**Crystals of space group Pm that contain arsenic: calculated formation energy, mean nearest-neighbour distance and density**

I ran PBE calculations in VASP 6.6.1 for 13 crystals of space group Pm that contain arsenic, and the table gives the formation energy, mean nearest-neighbour distance and density that came out of them. The mean atomic mass is given by the formula and does not depend on the calculations.

```
crystal,formation energy (eV/atom),mean atomic mass (u),mean nearest-neighbour distance (Å),density (g/cm³)
TaNb3As4O20,-1.97,38.5,1.759,3.93
Zr2SbAs3S12,-0.44,50.8,2.259,2.76
B4Sb2AsP,0.15,49.1,2.069,5.28
Ga2In2AsN3,-0.06,60.8,2.079,6.11
Cu6SbAsS8,-0.21,52.2,2.307,4.48
Nb2SbAsO10,-1.82,38.7,1.888,4.77
Ga4In6Sb3AsP6,-0.18,79.7,2.548,4.85
Al2In4AsP5,-0.34,61.9,2.476,4.14
Ga8Sb3As2P3,-0.25,72.9,2.468,4.88
AlGa5SbAs5,-0.31,72.7,2.500,4.86
AlInBiAs,-0.10,106.4,2.635,5.68
Al12Sb2As9P,-0.43,53.0,2.477,3.62
AlGa5As3P3,-0.40,57.8,2.408,4.32
```

A larger mean nearest-neighbour distance usually goes with a higher mean atomic mass here. Compare Cu6SbAsS8 with Ga2In2AsN3. Although Cu6SbAsS8 has the larger mean nearest-neighbour distance, 2.307 Å against 2.079 Å, its mean atomic mass of 52.2 u is lower than that of Ga2In2AsN3, 60.8 u.